Crystals of space group Pm-3m and their bulk modulus and mean nearest-neighbour distance

The table below lists bulk modulus and mean nearest-neighbour distance for 11 crystals of space group Pm-3m. All values are calculated, using r2SCAN in VASP 6.6.1.

```
crystal	bulk modulus (GPa)	mean nearest-neighbour distance (Å)
K8Se3S	18.3	3.2664
Sn	53.7	3.0567
Sn3PbSe4	53.9	3.0288
Li4I3Br	23.0	2.9401
LaY3Se4	81.5	2.9277
Al4Te3S	61.6	2.8522
Mg8Si3Ge	58.1	2.7427
Ca3PbO	57.9	2.6276
Hf3TaC4	277.3	2.2919
Mg3CuO4	180.4	2.0962
SrB6	153.0	1.9017
```

Bulk modulus and mean nearest-neighbour distance tend to go opposite ways. Where the bulk modulus is higher, the mean nearest-neighbour distance is usually smaller. Ca3PbO and LaY3Se4 are a counterexample. With 81.5 GPa against 57.9 GPa, LaY3Se4 has the higher bulk modulus. But its mean nearest-neighbour distance is larger: 2.9277 Å, against 2.6276 Å for Ca3PbO. SrB6 has the smallest mean nearest-neighbour distance here, 1.9017 Å. At the other end is K8Se3S, with 3.2664 Å.